For 14 crystals that contain arsenic I ran rev-vdW-DF2 calculations in VASP. The table gives the resulting formation energy and density. The mean atomic mass is not a calculated result. It follows from the formula.

| crystal | structure | mean atomic mass (u) | formation energy (eV/atom) | density (g/cm³) |
|---|---|---|---|---|
| VGe2As | R3m | 67.8 | 0.099 | 6.021 |
| Ni2As3P2F3 | Cm | 46.1 | -0.676 | 3.936 |
| ScB5As6 | Amm2 | 45.7 | 0.456 | 4.717 |
| Ga2In2SbAs3 | P3m1 | 89.5 | -0.136 | 5.345 |
| MnMoAs2Cl2 | Cm | 61.9 | -0.407 | 5.301 |
| Ni2AsPSe6 | Cm | 69.7 | -0.136 | 5.528 |
| BAsN2 | R3m | 28.4 | -0.091 | 3.863 |
| WAsBr | P6_3mc | 112.9 | -0.090 | 8.991 |
| Sr2Sn2As3Cl3 | Cm | 74.4 | -1.121 | 4.462 |
| Al2TlAsC | P4mm | 69.1 | 0.116 | 5.544 |
| TaPb2AsO6 | Pmm2 | 76.6 | -1.853 | 8.700 |
| Pb4As2Te2S5 | R-3m | 107.2 | -0.429 | 6.822 |
| Mn2As3P2BrCl2 | Cm | 54.7 | -0.285 | 4.203 |
| InAuAsCl | P3m1 | 105.5 | -0.165 | 5.910 |

The mean atomic mass and the formation energy show no clear connection here. The mean atomic mass hardly differs between Ni2As3P2F3 (46.1 u) and ScB5As6 (45.7 u). The formation energy does: -0.676 eV/atom against 0.456 eV/atom. Of all entries, ScB5As6 has the highest formation energy (0.456 eV/atom) and TaPb2AsO6 the lowest (-1.853 eV/atom).